## C-axis product of resistivity and mean free path, Drude plasma energy and volume per atom of crystals of space group I4/mmm

The c-axis product of resistivity and mean free path, Drude plasma energy and volume per atom reported here for 12 crystals of space group I4/mmm are calculated values. I obtained them with PBE, as implemented in VASP, and list them in the table. As is typical for PBE, the calculated volumes are likely to be slightly too large and the densities slightly too small.

| crystal | c-axis product of resistivity and mean free path (×10⁻¹⁶ Ω m²) | Drude plasma energy (eV) | volume per atom (Å³) |
|---|---|---|---|
| W2Mo | 7.75 | 7.6 | 16.05 |
| NiCu3 | 7.71 | 5.9 | 11.65 |
| NbW4 | 13.86 | 5.9 | 16.48 |
| LuAg2 | 17.26 | 4.9 | 20.71 |
| Hf2Pd | 12.28 | 4.6 | 19.51 |
| ScCu2 | 14.99 | 4.6 | 15.32 |
| ScAu2 | 16.24 | 4.5 | 18.71 |
| YAg2 | 17.64 | 4.5 | 21.69 |
| ScAg2 | 16.13 | 4.3 | 19.03 |
| LaOs2Si2 | 9.71 | 4.2 | 18.04 |
| TlNi2S2 | 28.33 | 3.8 | 18.71 |
| NbGa3 | 35.17 | 2.1 | 16.09 |

The calculated Drude plasma energy is lowest for NbGa3, with 2.1 eV, and highest for W2Mo, with 7.6 eV. As a rule, though not without exception, a crystal with a larger c-axis product of resistivity and mean free path has a lower Drude plasma energy here. The trend breaks down for LuAg2 relative to LaOs2Si2. Its c-axis product of resistivity and mean free path is larger, at 17.26 ×10⁻¹⁶ Ω m² against 9.71 ×10⁻¹⁶ Ω m², but its Drude plasma energy is higher, at 4.9 eV against 4.2 eV. The Drude plasma energy does not vary monotonically along the series ScCu2 4.6 eV, ScAg2 4.3 eV, ScAu2 4.5 eV, in which a single element moves down its group.